# Table of volume per atom, formation energy and density for crystals of space group P-43m

I calculated the volume per atom, formation energy and density of 8 crystals of space group P-43m with PBE, using VASP, and the table lists the results. With PBE, volumes tend to come out slightly larger than measured ones, which makes the densities slightly too low.

| crystal | volume per atom (Å³) | formation energy (eV/atom) | density (g/cm³) |
|---|---|---|---|
| Y2Mg3Sb4 | 35.7 | -0.52 | 3.8 |
| AlGa3Bi4 | 33.5 | 0.02 | 6.6 |
| Al4Sb3As | 28.5 | -0.22 | 4.0 |
| Al4Sb3P | 27.6 | -0.23 | 3.8 |
| In7Ag4Sn | 25.4 | -0.02 | 7.4 |
| Al4Sb3N | 23.6 | -0.14 | 4.3 |
| Cd4Cu4AsP3 | 18.8 | 0.08 | 6.4 |
| Ta3SiC4 | 13.3 | 0.09 | 9.6 |

The volume per atom ranges from 13.3 Å³ for Ta3SiC4 to 35.7 Å³ for Y2Mg3Sb4. A higher formation energy mostly goes with a smaller volume per atom in this table. Compare AlGa3Bi4 and Al4Sb3P. Although the formation energy of AlGa3Bi4 (0.02 eV/atom) is higher than that of Al4Sb3P (-0.23 eV/atom), the volume per atom of AlGa3Bi4 (33.5 Å³) is larger than that of Al4Sb3P (27.6 Å³). In the series Al4Sb3N 23.6 Å³, Al4Sb3P 27.6 Å³, Al4Sb3As 28.5 Å³ a single element is replaced by the next one down its group each time, and each replacement raises the volume per atom.